Table of computed maximum zone-centre phonon frequency without LO shift and mean nearest-neighbour distance for crystals of space group C2/m

We report the maximum zone-centre phonon frequency without LO shift and mean nearest-neighbour distance of 9 crystals of space group C2/m. Every value results from a calculation with PBE in GPAW 26.7.0.

| crystal | max. phonon at Γ, no LO shift (cm⁻¹) | mean nearest-neighbour distance (Å) |
|---|---|---|
| NaNiO2 | 564.06 | 2.02 |
| ZnSnO3 | 652.63 | 1.98 |
| SiGe2 | 450.12 | 2.41 |
| TiGa6W | 254.71 | 2.68 |
| AlGaS3 | 397.80 | 2.33 |
| KPS3 | 640.17 | 2.30 |
| MgGeO3 | 786.89 | 1.88 |
| K5Br2Cl3 | 146.59 | 3.21 |
| AlInCu2O4 | 682.46 | 1.92 |

The mean nearest-neighbour distance and the maximum zone-centre phonon frequency without LO shift run in opposite directions: where the mean nearest-neighbour distance is larger, the maximum zone-centre phonon frequency without LO shift is usually lower. One exception is SiGe2: its mean nearest-neighbour distance is larger than that of AlGaS3 (2.41 Å against 2.33 Å), yet its maximum zone-centre phonon frequency without LO shift is higher (450.12 cm⁻¹ against 397.80 cm⁻¹).